The following table contains calculated values of the density of states near the Fermi level, outward shift of the neighbours and maximum atomic spin moment for 9 point defects in crystals that contain copper. The calculations were carried out in the unnamed plane-wave code with PBE.

| crystal | crystal structure | defect | DOS within 0.4 eV of the Fermi level (states/eV per atom) | mean outward shift of neighbours (Å) | max. spin moment of an atom (μB) |
|---|---|---|---|---|---|
| FeCu2GeS4 | I-42m | Fe-on-Ge antisite, cell of 32 atoms | 0.490 | -0.03 | 2.99 |
| FeCuIr4Se8 | F-43m | Se vacancy (next to 1 Cu and 3 Ir), cell of 27 atoms | 0.509 | 0.15 | 2.92 |
| MnCuAs | Pnma | Cu-on-As antisite, cell of 24 atoms | 0.606 | -0.08 | 3.58 |
| In2CuO4 | spinel | Cu vacancy, cell of 27 atoms | 0.562 | 0.18 | 0.81 |
| Al2CoCu | P4/mmm | Al-on-Cu antisite, cell of 32 atoms | 0.374 | 0.02 | 0.51 |
| Co2Cu | I4/mmm | Cu vacancy, cell of 26 atoms | 1.028 | -0.02 | 1.71 |
| GaInCuO4 | R3m | In vacancy, cell of 27 atoms | 0.433 | 0.21 | 0.59 |
| Fe2Ni2CuAu | Pm | Au vacancy, cell of 35 atoms | 0.901 | -0.07 | 2.75 |
| CdCu3O4 | P3m1 | Cu vacancy (site 3 of 3), cell of 31 atoms | 0.840 | 0.23 | 0.51 |

Crystals with a larger maximum atomic spin moment mostly have a smaller outward shift of the neighbours. An exception is found in the Se vacancy in FeCuIr4Se8 and the Cu vacancy in Co2Cu: the Se vacancy in FeCuIr4Se8 has the larger maximum atomic spin moment of the two (2.92 μB against 1.71 μB), yet its outward shift of the neighbours is larger than that of the Cu vacancy in Co2Cu (0.15 Å against -0.02 Å).

A further exception is given by the Cu vacancy in In2CuO4 and the Al-on-Cu antisite in Al2CoCu. The larger maximum atomic spin moment is found for the Cu vacancy in In2CuO4 (0.81 μB against 0.51 μB), yet its outward shift of the neighbours (0.18 Å) is larger than that of the Al-on-Cu antisite in Al2CoCu (0.02 Å). Taken together, the 3 crystals that contain oxygen give a mean maximum atomic spin moment of 0.64 μB, the remaining ones a mean of 2.41 μB.